**Calculated minimum direct gap and volume per atom of crystals that contain lanthanum**

Below are minimum direct gap and volume per atom for 8 crystals that contain lanthanum, as obtained from calculations with LDA in CP2K 2026.2. The mean atomic mass follows directly from the composition and is not a calculation result.

| crystal | structure | minimum direct gap (eV) | volume per atom (Å³) | mean atomic mass (u) |
|---|---|---|---|---|
| K2LaAgCl6 | Fm-3m | 3.4 | 29.82 | 53.8 |
| La2MgS4 | spinel | 1.3 | 27.24 | 61.5 |
| LaBiO3 | R3c | 3.2 | 16.40 | 79.2 |
| LaVO4 | I4_1/amd | 3.0 | 14.65 | 42.3 |
| La2Sc2InN5 | C2/m | 0.8 | 13.99 | 55.3 |
| LaYSc2O6 | I-42m | 3.1 | 12.20 | 41.4 |
| LaAlGa2O6 | R3 | 3.2 | 10.61 | 40.1 |
| LaYAl2O6 | R32 | 4.6 | 10.19 | 37.8 |

A higher mean atomic mass mostly goes with a larger volume per atom in this table. The tendency does not hold for LaBiO3 compared with K2LaAgCl6. With mean atomic mass values of 79.2 u and 53.8 u, their volumes per atom are 16.40 Å³ and 29.82 Å³, so the volume per atom of LaBiO3 is smaller. Of the crystals listed, 5 contain oxygen. Their mean volume per atom is 12.81 Å³, against 23.68 Å³ for the others.

Measured densities are usually slightly lower than those from LDA, because LDA gives slightly smaller volumes.